**Table of density, volume per atom and formation energy for crystals of space group Pmma**

This entry collects density, volume per atom and formation energy for 10 crystals of space group Pmma. None of the values is measured: I calculated all of them in VASP 6.6.1 with PBE.

```
crystal,density (g/cm³),volume per atom (Å³),formation energy (eV/atom)
HfTiW2O8,8.56,11.7,-2.464
VWN2,11.46,9.5,-0.639
Fe3Co2Rh,8.79,12.2,-0.036
ZrHfCu2,9.48,17.4,-0.127
Ti2AlBi,7.19,19.1,-0.066
HfSiO4,3.24,23.1,-3.037
InAg3O2,6.52,20.0,-0.204
CuPdSn2,8.38,20.2,-0.244
WMoO6,5.40,14.4,-2.059
WMoS6,2.98,32.8,-0.091
```

A higher density mostly goes with a smaller volume per atom in this table. Compare CuPdSn2 and WMoO6. Although the density of CuPdSn2 (8.38 g/cm³) is higher than that of WMoO6 (5.40 g/cm³), the volume per atom of CuPdSn2 (20.2 Å³) is larger than that of WMoO6 (14.4 Å³). CuPdSn2 has more volume per atom than WMoO6 and is still denser. The reason is the mean atomic mass, 101.8 u for CuPdSn2 against 47.0 u for WMoO6. ZrHfCu2 and HfTiW2O8 depart from the tendency as well. Although ZrHfCu2 has the higher density of the two (9.48 g/cm³ versus 8.56 g/cm³), its volume per atom (17.4 Å³) is larger than that of HfTiW2O8 (11.7 Å³). I attribute the higher density of ZrHfCu2 entirely to atomic mass. Its atoms average 99.2 u, while those of HfTiW2O8 average 60.2 u, so ZrHfCu2 is denser even with more volume per atom. The volume per atom ranges from 9.5 Å³ for VWN2 to 32.8 Å³ for WMoS6.